Table of change in volume per atom and distance to the site's neighbours for point defects in crystals that contain hydrogen

Calculations with PBE in the unnamed plane-wave code supplied the change in volume per atom and distance to the site's neighbours of the 12 point defects in crystals that contain hydrogen shown in the table.

| crystal | crystal structure | defect | change in volume (%) | mean distance to neighbours (Å) |
|---|---|---|---|---|
| TiH2 | fluorite | V-doped, cell of 24 atoms | -1.773 | 1.853 |
| Ba3SrH6Se12N2 | P-6 | S-doped, cell of 24 atoms | -0.711 | 1.664 |
| V2H | C2/m | Cr-doped, cell of 36 atoms | -0.369 | 1.756 |
| Zr2VCoH6 | Amm2 | Hf-doped, cell of 30 atoms | -0.220 | 2.164 |
| Al2P3H3O9 | P6_3/m | N-doped, cell of 34 atoms | 0.386 | 1.611 |
| RbNaH2O2 | Pm | Ba-doped, cell of 36 atoms | 0.832 | 3.084 |
| SrHBr | P4/nmm | Te-doped, cell of 48 atoms | 1.168 | 3.301 |
| Fe2PbAs2H2O10 | C2/m | 25% Pt | 1.212 | 2.036 |
| Ba2CoH6O6 | P2_1/c | Cr-doped, cell of 60 atoms | 1.585 | 2.027 |
| AgHF2 | R-3m | S-doped, cell of 32 atoms | 2.456 | 1.746 |
| Al5HO8 | P6_3mc | Si-doped, cell of 28 atoms | 2.519 | 2.031 |
| CsPH2O4 | P2_1/m | Ge-doped, cell of 32 atoms | 6.643 | 1.772 |

The table shows no clear relation between the change in volume per atom and the distance to the site's neighbours. Ge-doped CsPH2O4 shows the largest change in volume per atom in the table (6.643 %), while V-doped TiH2 shows the smallest change in volume per atom (-1.773 %). Of the entries, 6 contain oxygen. Their change in volume per atom averages 2.196 %, against 0.092 % for the others.